Below are 9 crystals that contain oxygen. The density and band gap in the table come from PBEsol calculations run in VASP 6.6.1.

```json
[
  {"crystal": "NaLiTa2O6 (R32)", "density (g/cm³)": 7.17, "band gap (eV)": 2.96},
  {"crystal": "WSnO4 (I4_1md)", "density (g/cm³)": 8.18, "band gap (eV)": 0.00},
  {"crystal": "Li4SiGeO6 (Cm)", "density (g/cm³)": 3.04, "band gap (eV)": 4.16},
  {"crystal": "Sc2Si3N4O3 (P-42_1m)", "density (g/cm³)": 3.54, "band gap (eV)": 2.36},
  {"crystal": "CaZrO3 (Pnma)", "density (g/cm³)": 4.36, "band gap (eV)": 2.33},
  {"crystal": "Ru2GeO (P-6m2)", "density (g/cm³)": 9.89, "band gap (eV)": 0.00},
  {"crystal": "KNbO3 (Amm2)", "density (g/cm³)": 4.66, "band gap (eV)": 1.92},
  {"crystal": "HfWH2O6 (R-3)", "density (g/cm³)": 8.51, "band gap (eV)": 2.11},
  {"crystal": "TiSi2O6 (P-3m1)", "density (g/cm³)": 4.43, "band gap (eV)": 0.86}
]
```

The extremes of the density are Ru2GeO at 9.89 g/cm³ and Li4SiGeO6 at 3.04 g/cm³. There is a tendency for the band gap to be smaller where the density is higher. An exception to this is NaLiTa2O6 compared with CaZrO3. Its density is higher (7.17 g/cm³ against 4.36 g/cm³), and still its band gap (2.96 eV) is larger than that of CaZrO3 (2.33 eV). For the 3 crystals that contain silicon, the mean density comes to 3.67 g/cm³, compared with 7.13 g/cm³ for all other entries.